Calculated with PBE+D3(BJ) in VASP 6.6.1, the elastic constant C11, minimum optical phonon frequency and elastic constant C44 of 9 crystals of space group P3m1 are summarized in the following table. From the formula alone, the mean atomic mass is fixed, so it is not a computed result.

| crystal | C11 (GPa) | min. optical phonon at Γ (cm⁻¹) | mean atomic mass (u) | C44 (GPa) |
|---|---|---|---|---|
| NaInI4 | 24.79 | 18.7 | 107.6 | 6 |
| PtPBr | 117.37 | 108.2 | 102.0 | 8 |
| Bi2Te2ICl | 47.29 | 20.0 | 139.3 | 11 |
| Sb2Te2ICl | 51.84 | 22.8 | 110.2 | 12 |
| Zn2PCl | 90.75 | 48.9 | 49.3 | 8 |
| Ag4I3Cl | 31.51 | 18.1 | 106.0 | 6 |
| ScInO3 | 230.33 | 84.1 | 41.6 | 29 |
| Pb2I3Br | 25.27 | 16.5 | 145.8 | 6 |
| Pt2TeSe2S | 187.17 | 45.3 | 118.0 | 47 |

Of the crystals in the table, 5 contain iodine. Their mean elastic constant C44 is 8 GPa, whereas that of the others is 23 GPa. With few exceptions, the elastic constant C11 is higher where the elastic constant C44 is higher. One departure from this trend involves Sb2Te2ICl and PtPBr: although the elastic constant C44 of Sb2Te2ICl is higher (12 GPa versus 8 GPa), its elastic constant C11, 51.84 GPa, is lower than that of PtPBr, 117.37 GPa.